Results for films with (010) faces: ionisation energy, band gap and electron affinity

This table holds ionisation energy, band gap and electron affinity of 7 films with (010) faces, each computed with BLYP using VASP. Relaxation was done separately, with PBEsol, ahead of these calculations.

```
crystal,crystal structure,film,ionisation energy (eV),band gap (eV),electron affinity (eV)
ZrO2(010),Pnma,8.0 Å,7.1,4.571,2.5
HfSiO4(010),Cmmm,13.0 Å,7.1,1.552,5.5
La2MgTiO6(010),P2_1/c,11.1 Å,5.6,2.911,2.7
Ta2O5(010),Cmmm,19.5 Å,5.4,0.964,4.5
Al2GaN3(010),Imm2,14.1 Å,5.4,2.337,3.0
ZrHfO4(010),Pc,15.1 Å,6.9,3.507,3.4
SiGeP2(010),Cm,3.5 Å,4.8,0.603,4.2
```

Of all entries, HfSiO4(010) has the largest electron affinity at 5.5 eV, while ZrO2(010) has the smallest at 2.5 eV. Crystals with a larger band gap mostly have a smaller electron affinity. HfSiO4(010) and SiGeP2(010) run against this: HfSiO4(010) has the larger band gap (1.552 eV against 0.603 eV), yet its electron affinity is larger, 5.5 eV against 4.2 eV.